**Crystals that contain thallium: density, Fermi velocity and mean nearest-neighbour distance**

This table gives calculated values of the density, Fermi velocity and mean nearest-neighbour distance for 7 crystals that contain thallium. All calculations were carried out with LDA in CP2K.

<table>
<tr><th>crystal</th><th>structure</th><th>density (g/cm³)</th><th>mean Fermi velocity (×10⁵ m/s)</th><th>mean nearest-neighbour distance (Å)</th></tr>
<tr><td>AlTlPN</td><td>R3m</td><td>6.839</td><td>5.84</td><td>2.16</td></tr>
<tr><td>YTl</td><td>CsCl type</td><td>9.674</td><td>3.52</td><td>3.20</td></tr>
<tr><td>InTl</td><td>R-3m</td><td>10.119</td><td>12.36</td><td>3.32</td></tr>
<tr><td>CaTl3</td><td>Cu3Au type</td><td>10.357</td><td>9.17</td><td>3.33</td></tr>
<tr><td>Tl2BiSb</td><td>P4/mmm</td><td>10.709</td><td>6.53</td><td>3.31</td></tr>
<tr><td>Cr2Tl</td><td>I4/mmm</td><td>11.897</td><td>3.09</td><td>2.51</td></tr>
<tr><td>LaTlHg2</td><td>Heusler</td><td>12.345</td><td>6.03</td><td>3.19</td></tr>
</table>

The Fermi velocity and the mean nearest-neighbour distance broadly move together. A crystal with a higher Fermi velocity will usually have a larger mean nearest-neighbour distance, though not always. Compare AlTlPN with YTl: AlTlPN has the higher Fermi velocity (5.84 ×10⁵ m/s against 3.52 ×10⁵ m/s) but the smaller mean nearest-neighbour distance (2.16 Å against 3.20 Å). The highest Fermi velocity here is that of InTl, 12.36 ×10⁵ m/s, and the lowest is found for Cr2Tl, 3.09 ×10⁵ m/s.